**On the elastic constant C13, density and Young's modulus of crystals of four elements**

For 11 crystals of four elements, the elastic constant C13, density and Young's modulus were calculated with PBE, using the unnamed code. The results are collected in the following table.

```
crystal      structure  C13 (GPa)  density (g/cm³)  Young's modulus (GPa)
HfTiPb2O6       P4/mmm      100.8              9.0                 222.43
Cd3Hg2Se2S3        R3m       33.0              5.9                  42.05
MgGeSn2O6           R3       73.5              5.6                 119.01
Sr2ScVO6          I4/m      102.8              4.9                 134.81
AlGa2As2N         P3m1       43.2              4.8                  86.10
VCr2AlO6            R3      148.6              4.7                 282.65
Be3HgSeS3         P3m1       38.5              4.7                 104.46
Ti2AlCuO6           R3      105.2              4.7                 197.95
Al2GaSb2As        P3m1       25.4              4.4                  78.67
Mg4Si3SnN8        P3m1       68.4              3.6                 183.54
K4ZnBiAs           R3m        5.3              2.9                  14.97
```

The values of the Young's modulus spanned the range between K4ZnBiAs, with 14.97 GPa, and VCr2AlO6, with 282.65 GPa. In most cases, a crystal with a higher elastic constant C13 than another also had a higher Young's modulus.

An exception was found in Cd3Hg2Se2S3 and Al2GaSb2As. Although the elastic constant C13 was higher for Cd3Hg2Se2S3 (33.0 GPa) than for Al2GaSb2As (25.4 GPa), the Young's modulus of Cd3Hg2Se2S3 was lower: 42.05 GPa against 78.67 GPa. The 5 crystals that contain oxygen had a mean Young's modulus of 191.37 GPa, the others one of 84.97 GPa.